# Band gaps across a set of crystals of three elements

The following table summarises calculated band gaps for 11 crystals of three elements, obtained with PBE+D4 in the unnamed code. The mean atomic mass given in the table is not a calculated result but follows directly from the chemical formula.

\begin{tabular}{lrr}
\hline
crystal & mean atomic mass (u) & band gap (eV) \\
\hline
Lu2BiN2 (I4/mmm) & 117.39 & 0.0 \\
Lu2AlSb2 (Immm) & 124.09 & 0.0 \\
K4HgGe2 (R-3m) & 71.75 & 0.0 \\
Ca2ZnN2 (I4/mmm) & 34.71 & 0.7 \\
ZnSnP2 (I-42d) & 61.51 & 0.9 \\
ZnSnO3 (R3c) & 46.42 & 1.2 \\
TlCdF3 (cubic perovskite) & 74.76 & 3.8 \\
LiGaO2 (R-3m) & 27.17 & 4.0 \\
MgO2H2 (P-3m1) & 11.66 & 4.4 \\
ZrSiO4 (I4\_1/amd) & 30.55 & 4.7 \\
RbCaF3 (cubic perovskite) & 36.51 & 6.5 \\
\hline
\end{tabular}

Sorting the crystals by band gap reveals a general tendency for the mean atomic mass to be lower where the band gap is larger. Comparing TlCdF3 with Ca2ZnN2 shows a departure from the tendency: TlCdF3 has the larger band gap (3.8 eV versus 0.7 eV) but the higher mean atomic mass (74.76 u versus 34.71 u). Likewise, RbCaF3 does not follow the tendency when set beside LiGaO2. Its band gap of 6.5 eV is larger than the 4.0 eV of LiGaO2, while its mean atomic mass, at 36.51 u, is higher than the 27.17 u of LiGaO2.